The table below lists the bulk modulus and Young's modulus of 6 crystals that contain beryllium. I calculate all values with HSE06 in the unnamed plane-wave code.

```
crystal              bulk modulus (GPa)  Young's modulus (GPa)
BeCu3Te4 (P-43m)                  57.39                  33.23
Be2C (antifluorite)              212.94                 536.15
BeCu3S4 (P-43m)                   87.13                  88.10
Zn3Be3TeSe5 (Cm)                  65.53                  91.88
Zn3Be3Te4Se2 (P1)                 57.79                  83.84
MgBe7C4 (P-43m)                  189.36                 361.84
```

The bulk modulus is highest for Be2C, at 212.94 GPa, and lowest for BeCu3Te4, at 57.39 GPa. The bulk modulus and the Young's modulus mostly go together. A higher bulk modulus usually comes with a higher Young's modulus. BeCu3S4 and Zn3Be3TeSe5 go against this: BeCu3S4 has the higher bulk modulus (87.13 GPa against 65.53 GPa), yet its Young's modulus is lower, 88.10 GPa against 91.88 GPa. Averaged over the crystals that contain tellurium, 3 in all, the bulk modulus is 60.24 GPa. For the rest it is 163.14 GPa.